The table below lists the bulk modulus and shear modulus of 13 crystals that contain yttrium, calculated at the SevenNet-0 level with SevenNet 0.13.0. Unlike the other columns, the mean atomic mass is fixed by the formula and not calculated.

\begin{tabular}{lrrr}
\hline
crystal & bulk modulus (GPa) & shear modulus (GPa) & mean atomic mass (u) \\
\hline
La2YCu3O6 (C2/m) & 102 & 24.93 & 54.4 \\
YbYAl2O6 (P-3m1) & 145 & 51.44 & 41.2 \\
LiY3Zn2Pd2 (R-3m) & 58 & 8.04 & 77.2 \\
YScAl2N4 (P2/m) & 227 & 84.96 & 30.5 \\
LaGdY10 (Cm) & 36 & 5.02 & 98.8 \\
LuYAl2O6 (P-3m1) & 176 & 80.75 & 41.4 \\
YTaO4 (Cmmm) & 164 & 62.83 & 55.6 \\
GdYIn2O6 (Cm) & 110 & 26.83 & 57.2 \\
YGa2InN4 (P-42m) & 124 & 47.14 & 49.9 \\
YGaN2 (P4/mmm) & 197 & 97.75 & 46.7 \\
YSc3ZrHfO10 (Cm) & 149 & 54.97 & 40.8 \\
LaYSc2O6 (R3) & 116 & 54.69 & 41.4 \\
YAgSeO (R3m) & 70 & 20.01 & 72.9 \\
\hline
\end{tabular}

The shear modulus ranges from 5.02 GPa for LaGdY10 to 97.75 GPa for YGaN2. There is a general tendency for the shear modulus to be higher where the bulk modulus is higher. Compare YbYAl2O6 with LaYSc2O6: bulk modulus 145 GPa against 116 GPa, shear modulus 51.44 GPa against 54.69 GPa. Here the higher bulk modulus comes with a lower shear modulus, contrary to the tendency. The 3 crystals that contain nitrogen have a mean shear modulus of 76.62 GPa, against 38.95 GPa for the remainder.